### Calculated maximum atomic spin moment, density of states near the Fermi level and degree of spin polarisation near the Fermi level of crystals that contain manganese

Below are 9 crystals that contain manganese. Their maximum atomic spin moment, density of states near the Fermi level and degree of spin polarisation near the Fermi level come from vdW-DF2 calculations run in SIESTA 5.4.2. The crystal structures were relaxed beforehand with PBE, a different method from the one used for these values. The mean atomic mass is read off the formula, so it does not depend on the calculations.

| crystal | mean atomic mass (u) | max. spin moment of an atom (μB) | DOS within 0.2 eV of the Fermi level (states/eV per atom) | degree of spin polarisation (%) |
|---|---|---|---|---|
| NaLiMn2S4 (Pmm2) | 33.51 | 3.85 | 0.423 | 74.0 |
| Mn2NiAg (P4/mmm) | 69.11 | 3.69 | 0.662 | 59.5 |
| CaMn2Ga2 (I4/mmm) | 57.88 | 3.02 | 0.834 | 54.4 |
| Mn2NiAu (P4/mmm) | 91.38 | 3.70 | 0.692 | 54.3 |
| Mn2CdNi (P4/mmm) | 70.24 | 3.61 | 0.770 | 52.4 |
| CaMn2Pb2 (I4/mmm) | 112.87 | 3.86 | 0.823 | 36.6 |
| CaMn2Ge2 (I4/mmm) | 59.04 | 2.42 | 0.530 | 32.5 |
| MnFe3Co2 (P-3m1) | 56.72 | 2.66 | 0.868 | 29.4 |
| MnAlGe (P4/nmm) | 51.52 | 2.09 | 0.514 | 5.1 |

The degree of spin polarisation near the Fermi level ranges from 5.1 % for MnAlGe up to 74.0 % for NaLiMn2S4. In most cases a crystal whose degree of spin polarisation near the Fermi level is higher than another's also has a maximum atomic spin moment that is larger. Mn2NiAg and CaMn2Pb2 go the other way. Although the degree of spin polarisation near the Fermi level of Mn2NiAg is higher (59.5 % versus 36.6 %), its maximum atomic spin moment of 3.69 μB is smaller than the 3.86 μB found for CaMn2Pb2.